Here we collect the volume per atom and density of 8 crystals of two elements. The values come from calculations with PBEsol, run in the unnamed plane-wave code. The formula alone gives the mean atomic mass. No calculation is needed for it.

| crystal | volume per atom (Å³) | density (g/cm³) | mean atomic mass (u) |
|---|---|---|---|
| BN (Fmm2) | 9.66 | 2.1 | 12.41 |
| AlCl3 (C2/m) | 24.19 | 2.3 | 33.33 |
| CuCl (R3m) | 18.51 | 4.4 | 49.50 |
| MnI2 (CdI2 type) | 32.91 | 5.2 | 102.91 |
| TiMo (Cmmm) | 15.40 | 7.8 | 71.91 |
| MoSe (I4mm) | 17.08 | 8.5 | 87.46 |
| WS (NiAs type) | 14.08 | 12.7 | 107.95 |
| FePt2 (cubic Laves) | 15.88 | 15.5 | 148.67 |

In this table, the volume per atom of MnI2 is the largest, at 32.91 Å³. That of BN is the smallest, at 9.66 Å³. The volume per atom and the density appear unrelated in this table. The density of a crystal follows from two numbers. These are the mean atomic mass and the volume per atom. Dividing the first by the second and multiplying by 1.6605 gives g/cm³, for mass in u and volume in Å³.